Below are volume per atom and formation energy for 10 crystals that contain beryllium. The values come from MACE-MPA-0 calculations run in MACE.

| crystal | volume per atom (Å³) | formation energy (eV/atom) |
|---|---|---|
| BeReN2 (P6_3/mmc) | 8.3 | -0.1330 |
| BeHg2Te3 (P3m1) | 32.0 | -0.1489 |
| CaBe2Ge2 (P4/nmm) | 16.1 | -0.2699 |
| BeCoNiGe (F-43m) | 10.5 | -0.2897 |
| MgBe2As2 (P-3m1) | 16.3 | -0.3211 |
| BeHgS2 (R3m) | 20.2 | -0.4407 |
| CrBeN2 (P6_3/mmc) | 7.3 | -0.4810 |
| BeCuO2 (I-42d) | 9.0 | -1.6549 |
| BeGa2O4 (P2_1/m) | 11.6 | -2.2414 |
| CaBeO2 (I-42d) | 10.4 | -2.8059 |

The formation energy ranges from -2.8059 eV/atom for CaBeO2 to -0.1330 eV/atom for BeReN2. Sorting by formation energy does not bring out any clear order in volume per atom. Mean formation energy: -2.2341 eV/atom for the 3 crystals that contain oxygen, -0.2978 eV/atom for the others.